## Crystals of space group R-3m that contain selenium: calculated lattice parameter a and density

The lattice parameter a and density given below for 6 crystals of space group R-3m that contain selenium come from calculations with rSCAN in VASP 6.6.1. The mean atomic mass listed in the table is taken from the formula rather than from the calculations.

| crystal | a (Å) | density (g/cm³) | mean atomic mass (u) |
|---|---|---|---|
| Pb2SeS | 4.283 | 7.9 | 131.36 |
| HgPbSe2 | 4.240 | 8.9 | 141.43 |
| GeBi2Te2Se2 | 4.203 | 7.4 | 129.10 |
| Sn2SeS | 4.179 | 5.6 | 87.11 |
| GeSb2Te2Se2 | 4.163 | 6.4 | 104.18 |
| Sc2GeTe2Se2 | 3.863 | 4.5 | 82.24 |

The lattice parameter a tends to follow the mean atomic mass, being larger for most crystals whose mean atomic mass is higher. HgPbSe2 and Pb2SeS run against this tendency. Although the mean atomic mass of HgPbSe2 is higher, 141.43 u as against 131.36 u, its lattice parameter a (4.240 Å) is smaller than that of Pb2SeS (4.283 Å). Taken as a group, the 3 crystals that contain germanium average 4.076 Å in lattice parameter a, against 4.234 Å for all other entries.